What follows is a table of substitution energy and density of states near the Fermi level for 14 point defects in crystals that contain palladium, computed with PBEsol in the unnamed code.

| crystal | crystal structure | defect | substitution energy (eV) | DOS within 0.4 eV of the Fermi level (states/eV per atom) |
|---|---|---|---|---|
| Co3PdSi4 | R3 | Al-doped, cell of 32 atoms | 2.484 | 0.385 |
| LiPd2Sn | Heusler | Au-doped, cell of 32 atoms | 0.989 | 0.409 |
| MnPd | CsCl type | Ni-doped, cell of 32 atoms | 0.564 | 0.650 |
| PdPtSiGe | Pm | Fe-doped, cell of 32 atoms | 0.526 | 0.274 |
| PdTe2 | CdI2 type | S-doped, cell of 54 atoms | 0.347 | 0.472 |
| V3Pd | Pm-3n | Au-doped, cell of 32 atoms | 0.311 | 1.343 |
| Y3Pd4 | R-3 | Au-doped, cell of 28 atoms | 0.161 | 0.548 |
| Ti2Pd | I4/mmm | Hf-doped, cell of 27 atoms | 0.090 | 0.759 |
| Cu3Pd | Cu3Au type | Au-doped, cell of 32 atoms | 0.068 | 0.342 |
| In3Pd2 | P-3m1 | Pt-doped, cell of 30 atoms | 0.023 | 0.276 |
| CaPd5 | P6/mmm | Sr-doped, +1.6% biaxial strain in the (0001) plane, cell of 36 atoms | -0.089 | 0.839 |
| NiPdSi2 | Pmn2_1 | Co-doped, cell of 32 atoms | -0.344 | 0.285 |
| PdSe2 | Pa-3 | Rh-doped, cell of 24 atoms | -0.519 | 0.562 |
| MnPd2 | Pnma | Ti-doped, cell of 24 atoms | -1.526 | 0.530 |

Al-doped Co3PdSi4 has the highest substitution energy in the table, at 2.484 eV. The lowest substitution energy belongs to Ti-doped MnPd2, at -1.526 eV. I could not find any clear connection between the substitution energy and the density of states near the Fermi level in these crystals.

All defects here are neutral. Their energies are for atoms exchanged with the pure elements.